## Product of resistivity and mean free path and c-axis Drude plasma energy for a set of crystals of space group P4/nmm

For 7 crystals of space group P4/nmm I calculated the product of resistivity and mean free path and c-axis Drude plasma energy with r2SCAN, running the calculations in the unnamed code. The table lists the results. The mean atomic mass follows from the chemical formula alone, so it is not a computed result.

| crystal | resistivity × mean free path (×10⁻¹⁶ Ω m²) | mean atomic mass (u) | c-axis Drude plasma energy (eV) |
|---|---|---|---|
| ZrAu | 13.6 | 144 | 4.009 |
| TaSiSb | 41.7 | 110 | 2.358 |
| TaSiAs | 32.2 | 95 | 3.077 |
| TiGeSb | 17.0 | 81 | 2.293 |
| TaSiP | 34.2 | 80 | 2.604 |
| Cu2Ag | 8.4 | 78 | 8.383 |
| LiAg | 12.0 | 57 | 5.853 |

In this table Cu2Ag reaches the highest c-axis Drude plasma energy, 8.383 eV, while TiGeSb has the lowest c-axis Drude plasma energy, 2.293 eV. As a rule, the product of resistivity and mean free path is smaller where the c-axis Drude plasma energy is higher, though not in every case. TaSiP has a higher c-axis Drude plasma energy than TiGeSb (2.604 eV against 2.293 eV), yet its product of resistivity and mean free path is larger (34.2 ×10⁻¹⁶ Ω m² against 17.0 ×10⁻¹⁶ Ω m²). I find no steady trend in the c-axis Drude plasma energy along TaSiP 2.604 eV, TaSiAs 3.077 eV, TaSiSb 2.358 eV, where a single element moves down a group.